## Maximum gap near the Fermi level and maximum shift of a host atom of point defects in crystals that contain oxygen

This table gives maximum gap near the Fermi level and maximum shift of a host atom for 10 point defects in crystals that contain oxygen. Calculations done in VASP 6.6.1 at the PBE level.

```
crystal   crystal structure                                                                     defect  max. gap near the Fermi level (eV)  max. shift of a host atom (Å)
ZrO2                 P2_1/c                                          Li interstitial, cell of 25 atoms                                 3.5                           0.21
MgBeO2                 P3m1                                        Be-on-Mg antisite, cell of 36 atoms                                 4.5                           0.22
AlInO3                  R3c                                        Al-on-In antisite, cell of 40 atoms                                 2.4                           0.23
Mg2Zr3O8             P6_3mc                          Zr-on-Mg antisite (4-fold site), cell of 26 atoms                                 3.6                           0.36
ZnCr2O4            I4_1/amd                                                O vacancy, cell of 27 atoms                                 0.8                           0.37
BaZrO3     cubic perovskite                                        Zr-on-Ba antisite, cell of 40 atoms                                 2.9                           0.44
SiO2               P4_2/mnm  F interstitial, +1.2% biaxial strain in the (001) plane, cell of 25 atoms                                 3.3                           0.57
CdSnO3                 C2/m                                               Sn vacancy, cell of 29 atoms                                 0.5                           0.66
HfSnO4                 Cmmm                        O vacancy (next to 2 Hf and 1 Sn), cell of 23 atoms                                 2.1                           0.67
MgV2O6                 C2/m                                                V vacancy, cell of 26 atoms                                 1.6                           1.05
```

For maximum shift of a host atom, the V vacancy in MgV2O6 is at the top with 1.05 Å and the Li interstitial in ZrO2 at the bottom with 0.21 Å. Trend: larger maximum shift of a host atom, smaller maximum gap near the Fermi level. It holds for most rows, not all. The F interstitial in SiO2 is an exception with respect to the Al-on-In antisite in AlInO3. Its maximum shift of a host atom is larger (0.57 Å against 0.23 Å), but its maximum gap near the Fermi level is larger (3.3 eV against 2.4 eV). Same for the O vacancy in HfSnO4 and the O vacancy in ZnCr2O4. The O vacancy in HfSnO4 has the larger maximum shift of a host atom, 0.67 Å against 0.37 Å. Its maximum gap near the Fermi level of 2.1 eV is still larger than the 0.8 eV of the O vacancy in ZnCr2O4.